**Computed values of lattice parameter c, mean nearest-neighbour distance and minimum direct gap: crystals of space group R-3m that contain sulfur**

Listed below are 9 crystals of space group R-3m that contain sulfur with their lattice parameter c, mean nearest-neighbour distance and minimum direct gap, as obtained from LDA calculations in GPAW.

| crystal | c (Å) | mean nearest-neighbour distance (Å) | minimum direct gap (eV) |
|---|---|---|---|
| YAgS2 | 17.492 | 2.7031 | 1.9 |
| LiYS2 | 17.964 | 2.6616 | 2.7 |
| BS | 19.879 | 1.8061 | 3.0 |
| KLaS2 | 21.250 | 2.9340 | 2.6 |
| AlAuS2 | 21.306 | 2.3065 | 1.9 |
| LuTlS2 | 21.886 | 2.7607 | 2.2 |
| RbLaS2 | 22.259 | 2.9724 | 2.6 |
| RbBiS2 | 22.540 | 2.9200 | 1.6 |
| CsLaS2 | 23.505 | 3.0138 | 2.3 |

Where the mean nearest-neighbour distance is larger, the lattice parameter c is mostly larger as well. The tendency does not hold in every case. Compare YAgS2 and BS: the former has the larger mean nearest-neighbour distance (2.7031 Å against 1.8061 Å), but its lattice parameter c is smaller (17.492 Å against 19.879 Å).